**Computed maximum gap near the Fermi level, defect formation energy and outward shift of the neighbours of point defects in crystals that contain arsenic**

Listed below are 16 point defects in crystals that contain arsenic together with their maximum gap near the Fermi level, defect formation energy and outward shift of the neighbours. The values come from r2SCAN calculations performed in the unnamed plane-wave code.

| crystal | crystal structure | defect | max. gap near the Fermi level (eV) | defect formation energy (eV) | mean outward shift of neighbours (Å) |
|---|---|---|---|---|---|
| Zn3CdAs8 | C222 | Cd-on-Zn antisite (site 2 of 2), cell of 24 atoms | 0.673 | 0.104 | 0.124 |
| Al2GaAs2P | P3m1 | P-on-Ga antisite, cell of 24 atoms | 0.327 | 2.765 | 0.060 |
| RbAsF6 | R-3 | F vacancy, cell of 23 atoms | 2.774 | 4.272 | -0.042 |
| GaInAsP | Pmm2 | Ga-on-As antisite (next to 4 Ga), cell of 24 atoms | 0.356 | 2.338 | 0.020 |
| In6As5P | Cm | As vacancy (site 5 of 5), cell of 35 atoms | 0.461 | 2.915 | -0.226 |
| Ga3InAs4 | Amm2 | As vacancy (next to 4 Ga), cell of 31 atoms | 0.354 | 3.841 | 0.004 |
| RuAs2 | Pnnm | As vacancy, cell of 23 atoms | 0.248 | 2.691 | 0.175 |
| Al2InAs2P | P3m1 | P-on-As antisite (next to 3 Al and 1 In), cell of 54 atoms | 1.819 | -0.082 | -0.059 |
| AlGa2InAs4 | P-4m2 | In vacancy, cell of 63 atoms | 0.812 | 3.383 | -0.329 |
| Al3SbAs2 | P3m1 | As-on-Sb antisite, cell of 54 atoms | 1.181 | -0.903 | -0.135 |
| Ga4In3As2P5 | Cm | As-on-Ga antisite (site 2 of 4), cell of 28 atoms | 0.372 | 2.515 | 0.125 |
| In4AsP3 | P-43m | As vacancy, cell of 31 atoms | 0.938 | 3.164 | -0.270 |
| AlAs | wurtzite | Al-on-As antisite, cell of 72 atoms | 1.184 | 2.911 | 0.102 |
| RbSn2AsBr2 | P-6m2 | Sn vacancy, cell of 23 atoms | 0.731 | -0.130 | -0.099 |
| Al2Ga2SbAs3 | Amm2 | As-on-Sb antisite, cell of 48 atoms | 0.828 | -0.858 | -0.138 |
| Li3AsO4 | Pmn2_1 | O vacancy (site 3 of 3), cell of 31 atoms | 4.161 | 3.444 | -0.230 |

The defect formation energies range from -0.903 eV for the As-on-Sb antisite in Al3SbAs2 to 4.272 eV for the F vacancy in RbAsF6. The outward shift of the neighbours and the defect formation energy appear to be unrelated for the crystals considered here.

Only neutral defects are treated, and the energies assume that atoms are exchanged with the pure elements.